## Calculated minimum direct gap and volume per atom across crystals of space group P4/mmm that contain fluorine

Calculations with r2SCAN in GPAW 26.7.0 supply the minimum direct gap and volume per atom of 13 crystals of space group P4/mmm that contain fluorine, which the following table sets side by side.

```
crystal	minimum direct gap (eV)	volume per atom (Å³)
SrMgF4	6.7	13.01
CaF2	6.4	13.68
NbO2F	2.5	14.99
ScH2F	2.7	15.07
TaO2F	3.0	15.08
BaCaF4	7.0	16.63
ScTlF4	4.9	17.78
K2PdF4	1.7	18.33
K2PtF4	2.2	18.45
K2SnPbF6	2.3	21.09
Sr2AsF	0.4	26.19
CsPbIF2	2.4	32.59
CsBr2F	2.2	33.51
```

Where the minimum direct gap is larger, the volume per atom tends to be smaller. The trend does not hold for CsPbIF2 and K2PdF4. The minimum direct gap of CsPbIF2 (2.4 eV) exceeds that of K2PdF4 (1.7 eV), while the volume per atom of CsPbIF2 (32.59 Å³) is larger than the 18.33 Å³ of K2PdF4. CsBr2F has the largest volume per atom in the table, 33.51 Å³, while SrMgF4 has the smallest, 13.01 Å³.